## Computed distance to the site's neighbours and substitution energy of iodine-doped crystals that contain tellurium

For 6 iodine-doped crystals that contain tellurium I calculated the distance to the site's neighbours and substitution energy with rev-vdW-DF2, running the calculations in VASP 6.6.1. The results are in the table that follows.

| crystal | crystal structure | defect | mean distance to neighbours (Å) | substitution energy (eV) |
|---|---|---|---|---|
| W2Te3S | P3m1 | I-doped, cell of 24 atoms | 2.7904 | 1.6 |
| W2Te3Se | P3m1 | I-doped, cell of 24 atoms | 2.7997 | 1.0 |
| WMoTe4 | P-6m2 | I-doped, cell of 24 atoms | 2.7790 | 0.6 |
| Ti2TeSe3 | P3m1 | I-doped, cell of 24 atoms | 2.8189 | −0.1 |
| GeBi2Sb2Te7 | P-3m1 | I-doped, cell of 36 atoms | 3.2619 | −0.1 |
| AlGe2SbTe5 | P3m1 | I-doped, cell of 36 atoms | 3.1158 | −0.1 |

On the whole, the substitution energy is lower where the distance to the site's neighbours is larger, though not in every case. I-doped W2Te3S and I-doped WMoTe4 go against this: with 2.7904 Å against 2.7790 Å, I-doped W2Te3S has the larger distance to the site's neighbours, while its substitution energy (1.6 eV) is higher than that of I-doped WMoTe4 (0.6 eV). The 3 crystals that contain tungsten have a mean distance to the site's neighbours of 2.7897 Å, the others one of 3.0655 Å.

The defect energies assume that atoms are exchanged with the pure elements, and the defects carry no charge.